The values in the table were not taken from experiment but calculated with r2SCAN in the unnamed plane-wave code: they gave the elastic constant C11, density and elastic constant C44 of 6 crystals that contain rhodium.

```json
[
  {"crystal": "LiZn2Rh", "structure": "Heusler", "C11 (GPa)": 133.2, "density (g/cm³)": 7.56, "C44 (GPa)": 82},
  {"crystal": "ScRh", "structure": "CsCl type", "C11 (GPa)": 230.0, "density (g/cm³)": 7.43, "C44 (GPa)": 58},
  {"crystal": "Al5RhWMo", "structure": "P4/mmm", "C11 (GPa)": 235.4, "density (g/cm³)": 7.26, "C44 (GPa)": 101},
  {"crystal": "LiRhO2", "structure": "R-3m", "C11 (GPa)": 274.2, "density (g/cm³)": 6.27, "C44 (GPa)": 40},
  {"crystal": "Fe7RhRe4Si4", "structure": "P-43m", "C11 (GPa)": 297.9, "density (g/cm³)": 11.54, "C44 (GPa)": 120},
  {"crystal": "TiMnRhGe", "structure": "F-43m", "C11 (GPa)": 377.3, "density (g/cm³)": 8.81, "C44 (GPa)": 117}
]
```

Of all entries, Fe7RhRe4Si4 had the highest density (11.54 g/cm³) and LiRhO2 the lowest density (6.27 g/cm³). When the crystals were compared by elastic constant C44 and by density, a higher elastic constant C44 was mostly matched by a higher density. One exception was Al5RhWMo. Its elastic constant C44 of 101 GPa was higher than the 82 GPa of LiZn2Rh, but its density of 7.26 g/cm³ was lower than the 7.56 g/cm³ of LiZn2Rh.